Crystals of space group Cmmm: mean nearest-neighbour distance, density and formation energy

For 11 crystals of space group Cmmm, the mean nearest-neighbour distance, density and formation energy were calculated with SevenNet-l3i5 using SevenNet. The results are collected in the following table.

| crystal | mean nearest-neighbour distance (Å) | density (g/cm³) | formation energy (eV/atom) |
|---|---|---|---|
| Sr2OF2 | 2.4832 | 4.31 | -3.2101 |
| Ca3MgO4 | 2.3256 | 3.31 | -2.8140 |
| SrLi2TaNbO7 | 2.0543 | 5.47 | -2.7069 |
| TiRuO4 | 1.9775 | 5.47 | -1.9493 |
| NbPO4 | 1.7791 | 5.22 | -1.9346 |
| LiInO2 | 2.0209 | 4.60 | -1.6738 |
| ZrGe3O8 | 2.0089 | 5.91 | -1.5372 |
| LaNiPt4 | 2.7107 | 14.88 | -0.7138 |
| UReB4 | 1.9842 | 12.57 | -0.5340 |
| AlNiCu2 | 2.5176 | 7.22 | -0.2122 |
| Fe5Co3Ni2 | 2.4812 | 8.45 | -0.0857 |

In general, the density is higher where the formation energy is higher. Against this tendency, LiInO2 has a higher formation energy than SrLi2TaNbO7 (-1.6738 eV/atom and -2.7069 eV/atom) but a lower density (4.60 g/cm³ and 5.47 g/cm³). Of all crystals listed, Fe5Co3Ni2 shows the highest formation energy (-0.0857 eV/atom). At the other end of the range stands Sr2OF2, with -3.2101 eV/atom.